The table below lists the minimum direct gaps of 8 crystals that contain antimony, calculated with LDA in FLEUR. The geometries used here come from an earlier relaxation with PBE+D3(BJ). The column with the mean atomic mass needs no calculation, since the formula fixes it.

<table>
<tr><th>crystal</th><th>mean atomic mass (u)</th><th>minimum direct gap (eV)</th></tr>
<tr><td>SbOF (Pnma)</td><td>52.3</td><td>3.377</td></tr>
<tr><td>BiSbI3Cl3 (P3)</td><td>102.2</td><td>2.065</td></tr>
<tr><td>InSbI3Cl3 (P3)</td><td>90.5</td><td>1.825</td></tr>
<tr><td>In2SbI (P6_3mc)</td><td>119.6</td><td>0.844</td></tr>
<tr><td>Sb2S3 (C2/m)</td><td>67.9</td><td>0.756</td></tr>
<tr><td>BiSbTeSe2 (R3m)</td><td>123.3</td><td>0.254</td></tr>
<tr><td>SbAsTeSe2 (R3m)</td><td>96.4</td><td>0.239</td></tr>
<tr><td>BiSb3S6 (R3m)</td><td>76.7</td><td>0.184</td></tr>
</table>

No clear tendency links the minimum direct gap to the mean atomic mass in this table.